### Crystals of space group P3m1: lattice parameter a and transverse speed of sound

The table lists lattice parameter a and transverse speed of sound for 8 crystals of space group P3m1, calculated with r2SCAN+rVV10 in the unnamed plane-wave code.

```
crystal	a (Å)	transverse speed of sound (km/s)
AlGa5N6	3.16	4.515
YGaInN3	3.28	3.187
Al3As2P	3.96	3.760
Al3NiPt	4.10	3.439
Zn2TeSe	4.14	2.180
In2AsP	4.23	2.424
In3As2P	4.25	2.383
Pb3TeSeS	4.38	1.921
```

- The highest transverse speed of sound in the table belongs to AlGa5N6 (4.515 km/s), the lowest to Pb3TeSeS (1.921 km/s).
- In most pairs of crystals, the one with the higher transverse speed of sound has the smaller lattice parameter a.
- The tendency does not hold for Al3As2P and YGaInN3. Despite a higher transverse speed of sound (3.760 km/s against 3.187 km/s), Al3As2P has a larger lattice parameter a, 3.96 Å against 3.28 Å.
- The 3 crystals that contain aluminium have a mean transverse speed of sound of 3.905 km/s. The others average 2.419 km/s.